Computed band gaps across crystals that contain zinc

Listed are 16 crystals that contain zinc together with their band gaps. The numbers come from calculations with PBE, run in GPAW with local orbitals. Keep in mind that the mean atomic mass is simply worked out from the formula and is not an output of the calculations. As a rule, measured band gaps are larger than those obtained with PBE.

<table>
<tr><th>crystal</th><th>band gap (eV)</th><th>mean atomic mass (u)</th></tr>
<tr><td>MgZnCd2Te3Se (Pmm2)</td><td>0.86</td><td>97.03</td></tr>
<tr><td>Zn4Ge3SnO12 (Cm)</td><td>1.97</td><td>39.51</td></tr>
<tr><td>ZnPb2S3 (P-3m1)</td><td>0.16</td><td>95.99</td></tr>
<tr><td>Zn3Te2Se (P-3m1)</td><td>0.00</td><td>88.39</td></tr>
<tr><td>ZnSnSb2 (I-42d)</td><td>0.00</td><td>106.90</td></tr>
<tr><td>ZnSnO3 (Ibam)</td><td>1.43</td><td>46.42</td></tr>
<tr><td>Zn4GeSn3O12 (Cm)</td><td>1.53</td><td>44.11</td></tr>
<tr><td>MgZnO2 (Ama2)</td><td>1.84</td><td>30.42</td></tr>
<tr><td>Zn5Te3Se2 (Cm)</td><td>0.91</td><td>86.76</td></tr>
<tr><td>MnZnTe2 (P312)</td><td>0.00</td><td>93.88</td></tr>
<tr><td>Zn2SeS (P3m1)</td><td>1.35</td><td>60.45</td></tr>
<tr><td>Zn2BeSeS2 (P3m1)</td><td>1.84</td><td>47.14</td></tr>
<tr><td>ZnSnO3 (R3c)</td><td>0.97</td><td>46.42</td></tr>
<tr><td>LiZnFe2As2 (P4mm)</td><td>0.00</td><td>55.64</td></tr>
<tr><td>Zn2TeSe (P3m1)</td><td>0.48</td><td>84.33</td></tr>
<tr><td>ZnSn3Se2S2 (I4/mmm)</td><td>0.00</td><td>80.45</td></tr>
</table>

There is a general tendency for a higher mean atomic mass to go with a smaller band gap. Do not expect it to hold for every pair. There are exceptions, MgZnCd2Te3Se among them. Its mean atomic mass (97.03 u) is higher than that of LiZnFe2As2 (55.64 u), while its band gap (0.86 eV) is larger than that of LiZnFe2As2 (0.00 eV). A similar mean atomic mass does not guarantee a similar band gap. Compare Zn3Te2Se (88.39 u, 0.00 eV) with Zn5Te3Se2 (86.76 u, 0.91 eV). Among these crystals, 5 contain oxygen. Their mean band gap is 1.55 eV, while the rest have a mean band gap of 0.51 eV.